Below are 9 crystals of space group I4/mmm. The maximum zone-centre phonon frequency without LO shift, formation energy and mean nearest-neighbour distance in the table come from PET-OMat-S calculations run in UPET 0.3.1.

| crystal | max. phonon at Γ, no LO shift (cm⁻¹) | formation energy (eV/atom) | mean nearest-neighbour distance (Å) |
|---|---|---|---|
| Zr2W3N5 | 621 | -0.608 | 2.1887 |
| HfMo2Si2 | 533 | -0.318 | 2.5064 |
| VSi3 | 316 | 0.113 | 2.5619 |
| Sn2Pb3S7 | 337 | -0.216 | 2.6268 |
| YAg2P2 | 278 | -0.435 | 2.6368 |
| Al3W2 | 356 | 0.081 | 2.6726 |
| Sn4PbS5 | 216 | -0.448 | 2.8876 |
| BaAu2Se2 | 146 | -0.654 | 2.9417 |
| Zr2Ag | 193 | -0.122 | 3.0389 |

Of all entries, Zr2W3N5 has the highest maximum zone-centre phonon frequency without LO shift (621 cm⁻¹), while the maximum zone-centre phonon frequency without LO shift of BaAu2Se2 is lowest (146 cm⁻¹). There is a tendency for the maximum zone-centre phonon frequency without LO shift to be lower where the mean nearest-neighbour distance is larger. Compare Al3W2 with VSi3: at 2.6726 Å against 2.5619 Å, the mean nearest-neighbour distance of Al3W2 is larger, while its maximum zone-centre phonon frequency without LO shift of 356 cm⁻¹ is higher than the 316 cm⁻¹ of VSi3.